Listed below are 15 crystals with the spinel structure with their density, volume per atom and formation energy, all calculated in SevenNet with SevenNet-l3i5.

| crystal | density (g/cm³) | volume per atom (Å³) | formation energy (eV/atom) |
|---|---|---|---|
| Ga2CdO4 | 6.3 | 11.95 | -1.64 |
| Mg2PbO4 | 6.1 | 12.45 | -1.89 |
| MgIn2O4 | 5.7 | 13.28 | -1.88 |
| Zn2SiO4 | 5.2 | 10.08 | -1.90 |
| CdAl2O4 | 5.0 | 10.86 | -2.44 |
| Lu2MgS4 | 5.0 | 23.78 | -1.90 |
| Mg2SnO4 | 4.7 | 11.65 | -2.24 |
| Mn2NiS4 | 4.4 | 16.08 | -0.59 |
| Mn2ZnS4 | 4.3 | 16.80 | -0.62 |
| Mg2GeO4 | 4.2 | 10.39 | -2.33 |
| Cr2CdS4 | 4.2 | 19.66 | -0.72 |
| Cr2FeS4 | 4.1 | 16.51 | -0.58 |
| NaTi2O4 | 3.7 | 11.83 | -2.75 |
| Mg2SiO4 | 3.5 | 9.66 | -2.74 |
| Li2ZnCl4 | 2.6 | 20.38 | -1.56 |

Lu2MgS4 has the largest volume per atom in the table (23.78 Å³). The smallest belongs to Mg2SiO4 (9.66 Å³). Where the formation energy is higher, the volume per atom is usually larger as well. One exception is Mn2NiS4. It has a higher formation energy than Lu2MgS4, -0.59 eV/atom against -1.90 eV/atom, but a smaller volume per atom, 16.08 Å³ against 23.78 Å³. For the 9 crystals that contain oxygen, the mean volume per atom comes to 11.35 Å³. For the others it comes to 18.87 Å³. In the series Mg2SiO4 9.66 Å³, Mg2GeO4 10.39 Å³, Mg2SnO4 11.65 Å³, Mg2PbO4 12.45 Å³, one element moves down its group and the volume per atom rises at each step.